# Surface energy, maximum atomic spin moment, work function and density of states near the Fermi level for films that contain palladium

11 films that contain palladium are listed below with their surface energy, maximum atomic spin moment, work function and density of states near the Fermi level. All values were calculated with PBE in VASP 6.6.1.

<table>
<tr><th>crystal</th><th>crystal structure</th><th>film</th><th>surface energy (J/m²)</th><th>max. spin moment of an atom (μB)</th><th>work function (eV)</th><th>DOS within 0.2 eV of the Fermi level (states/eV per atom)</th></tr>
<tr><td>NiPdPt2(110)</td><td>Pmmm</td><td>8.9 Å</td><td>1.483</td><td>0.885</td><td>5.37</td><td>1.7</td></tr>
<tr><td>NiPd(100)</td><td>C2/m</td><td>17.4 Å</td><td>1.498</td><td>0.878</td><td>5.02</td><td>1.6</td></tr>
<tr><td>Ni3Pd(111)</td><td>Cu3Au type</td><td>8.4 Å</td><td>1.668</td><td>0.729</td><td>5.00</td><td>1.8</td></tr>
<tr><td>FePd3(111)</td><td>Cu3Au type</td><td>11.2 Å</td><td>1.420</td><td>3.301</td><td>4.94</td><td>1.0</td></tr>
<tr><td>Ni3Pd2(100)</td><td>C2/m</td><td>11.2 Å</td><td>1.819</td><td>0.851</td><td>4.84</td><td>1.6</td></tr>
<tr><td>FeCo2Pd(110)</td><td>P4mm</td><td>5.6 Å</td><td>1.998</td><td>3.007</td><td>4.67</td><td>1.0</td></tr>
<tr><td>CoPd(11-20)</td><td>R-3m</td><td>4.0 Å</td><td>1.754</td><td>2.061</td><td>4.62</td><td>1.6</td></tr>
<tr><td>Fe3CoNiPd(010)</td><td>Amm2</td><td>3.7 Å</td><td>2.016</td><td>2.997</td><td>4.58</td><td>1.1</td></tr>
<tr><td>MnZnPd2(110)</td><td>Pmmm</td><td>9.0 Å</td><td>1.219</td><td>4.043</td><td>4.58</td><td>0.4</td></tr>
<tr><td>FePd(110)</td><td>P4/mmm</td><td>9.6 Å</td><td>1.774</td><td>3.140</td><td>4.55</td><td>0.9</td></tr>
<tr><td>Co2Pd(11-20)</td><td>CdI2 type</td><td>6.6 Å</td><td>1.816</td><td>1.948</td><td>4.53</td><td>1.1</td></tr>
</table>

In most cases, the maximum atomic spin moment is smaller where the density of states near the Fermi level is higher. Compare NiPdPt2(110) and Ni3Pd2(100): density of states near the Fermi level 1.7 states/eV per atom against 1.6 states/eV per atom, maximum atomic spin moment 0.885 μB against 0.851 μB. Despite the higher density of states near the Fermi level, NiPdPt2(110) has the larger maximum atomic spin moment. Of the listed crystals, 5 contain nickel. Their mean density of states near the Fermi level is 1.6 states/eV per atom, against 1.0 states/eV per atom for the remainder. The highest density of states near the Fermi level belongs to Ni3Pd(111), at 1.8 states/eV per atom. The lowest density of states near the Fermi level belongs to MnZnPd2(110), at 0.4 states/eV per atom.